For 12 crystals of space group I-42m, we calculated the elastic constant C44, bulk modulus and c-axis lattice thermal conductivity at 300 K with PET-OMAD-S, using UPET, and collect the results here. As with all such calculations, it remains open whether all of these crystals can be made. Several exist only on paper.

| crystal | C44 (GPa) | bulk modulus (GPa) | c-axis lattice thermal conductivity at 300 K (W/(m K)) |
|---|---|---|---|
| Al4As3P | 49 | 70.9 | 38.0 |
| Ga4SbAsP2 | 50 | 66.1 | 20.1 |
| Al4SbAs3 | 46 | 62.1 | 34.1 |
| Cu3SbTe4 | 24 | 54.9 | 2.6 |
| AlAgHg2Se4 | 22 | 54.1 | 0.5 |
| AlCd2AgSe4 | 23 | 54.1 | 2.5 |
| CdAg2GeSe4 | 20 | 53.6 | 0.6 |
| GaCd2AgSe4 | 24 | 53.3 | 2.7 |
| Mg2AlAgSe4 | 20 | 51.6 | 2.5 |
| InCd2AgSe4 | 22 | 51.2 | 3.2 |
| MgAg2SnSe4 | 21 | 49.7 | 0.6 |
| TlCd2AgSe4 | 23 | 49.2 | 3.7 |

- As the bulk modulus rises, the elastic constant C44 mostly rises too, though not in every case.
- Compare CdAg2GeSe4 and TlCd2AgSe4: CdAg2GeSe4 has the higher bulk modulus, 53.6 GPa against 49.2 GPa, yet its elastic constant C44 of 20 GPa is lower than the 23 GPa found for TlCd2AgSe4.
- A further case is AlAgHg2Se4 against GaCd2AgSe4. With 54.1 GPa, AlAgHg2Se4 has the higher bulk modulus (against 53.3 GPa), but its elastic constant C44 is lower, at 22 GPa compared with 24 GPa.